For 10 point defects in crystals that contain silicon, the maximum atomic spin moment and gap between filled and empty levels were calculated with r2SCAN using the unnamed code, and the results are collected in the table. The crystal structures had been relaxed beforehand with PBEsol.

```
crystal    crystal structure                                          defect  max. spin moment of an atom (μB)  gap between filled and empty levels (eV)
LuYSi2O7                  C2                    Si vacancy, cell of 32 atoms                              0.89                                     1.254
SiCO4                     P2      Si vacancy (site 2 of 2), cell of 35 atoms                              0.63                                     1.184
SiO2                  rutile  12.5% N, +1% biaxial strain in the (001) plane                              0.61                                     0.902
Sc2TiSiO7                 Cm               Cu interstitial, cell of 34 atoms                              0.35                                     0.000
HfSiO4                  P2_1                       B-doped, cell of 24 atoms                              0.33                                     0.596
SiGeN2O                 P2_1                       B-doped, cell of 30 atoms                              0.29                                     0.177
SiGeO4                    C2                      Ga-doped, cell of 36 atoms                              0.19                                     0.029
Si2CO6                    C2                                          25% Sb                              0.17                                     0.922
Si2GeO6                   C2                      Ga-doped, cell of 36 atoms                              0.13                                     0.000
Si4SnC5                   Cm       C vacancy (site 3 of 5), cell of 29 atoms                              0.09                                     0.000
```

The maximum atomic spin moment and the gap between filled and empty levels mostly rose together: crystals with a larger maximum atomic spin moment generally showed a larger gap between filled and empty levels. Against this tendency, the Cu interstitial in Sc2TiSiO7 had a larger maximum atomic spin moment than Si2CO6 with 25% Sb (0.35 μB against 0.17 μB) but a gap between filled and empty levels that was smaller (0.000 eV against 0.922 eV). Of the crystals in the table, the Si vacancy in LuYSi2O7 had the largest maximum atomic spin moment, at 0.89 μB, and the C vacancy in Si4SnC5 the smallest maximum atomic spin moment, at 0.09 μB.